Crystals of space group Imm2 that contain iodine: band gap and formation energy

PBEsol calculations in GPAW 26.7.0 give the band gap and formation energy of the 9 crystals of space group Imm2 that contain iodine listed here.

| crystal | band gap (eV) | formation energy (eV/atom) |
|---|---|---|
| NbBiAs2I2 | 0.000 | -0.214 |
| TaCu3As2I2 | 0.000 | 0.099 |
| NbSbAs2I2 | 0.000 | -0.204 |
| NbAs2PI2 | 0.000 | -0.156 |
| Cs2SnI4Br2 | 0.211 | -1.236 |
| CsRbSnI5F | 0.496 | -1.362 |
| Ag5IBrCl3 | 0.518 | -0.380 |
| CsKAgBiI5Br | 0.639 | -1.033 |
| CsRbSnIBr5 | 0.773 | -1.350 |

The formation energy ranges from -1.362 eV/atom for CsRbSnI5F to 0.099 eV/atom for TaCu3As2I2. In most cases, the crystals with the larger band gap have the lower formation energy. Exceptions exist. For Ag5IBrCl3, the band gap is 0.518 eV and the formation energy -0.380 eV/atom, for Cs2SnI4Br2 they are 0.211 eV and -1.236 eV/atom, so the band gap of Ag5IBrCl3 is larger while its formation energy is higher. The mean formation energy is -1.245 eV/atom among the 4 crystals that contain caesium and -0.171 eV/atom among the rest.